Calculations with PBE+D3(BJ) in Quantum ESPRESSO provided the band gap, volume per atom and density of 9 crystals of two elements, which are presented in the following table. Unlike the other columns, the mean atomic mass is not a result of the calculations but is obtained from the formula of each crystal.

| crystal | structure | mean atomic mass (u) | band gap (eV) | volume per atom (Å³) | density (g/cm³) |
|---|---|---|---|---|---|
| AlSb | wurtzite | 74 | 1.03 | 29.03 | 4.3 |
| GaSe | R3m | 74 | 0.78 | 24.34 | 5.1 |
| CsBi2 | cubic Laves | 184 | 0.00 | 37.53 | 8.1 |
| LaIn3 | Cu3Au type | 121 | 0.00 | 26.43 | 7.6 |
| SrSi2 | P4_132 | 48 | 0.00 | 22.65 | 3.5 |
| InBi | zinc blende | 162 | 0.00 | 38.03 | 7.1 |
| Bi2Te | P-3m1 | 182 | 0.00 | 33.35 | 9.1 |
| LiHg | CsCl type | 104 | 0.00 | 17.06 | 10.1 |
| AlGa | R-3m | 48 | 0.00 | 16.55 | 4.8 |

In the majority of cases, the crystals of higher mean atomic mass are also those of higher density. One departure from the trend concerns CsBi2 and LiHg. With 184 u against 104 u, CsBi2 has the higher mean atomic mass, but its density (8.1 g/cm³) is lower than that of LiHg (10.1 g/cm³). The atoms of CsBi2 take up more room than those of LiHg, at 37.53 Å³ against 17.06 Å³ per atom. This is why CsBi2 has the lower density although its atoms are heavier. Crystals that contain bismuth, 3 in number, show a mean density of 8.1 g/cm³, while the others show 5.9 g/cm³.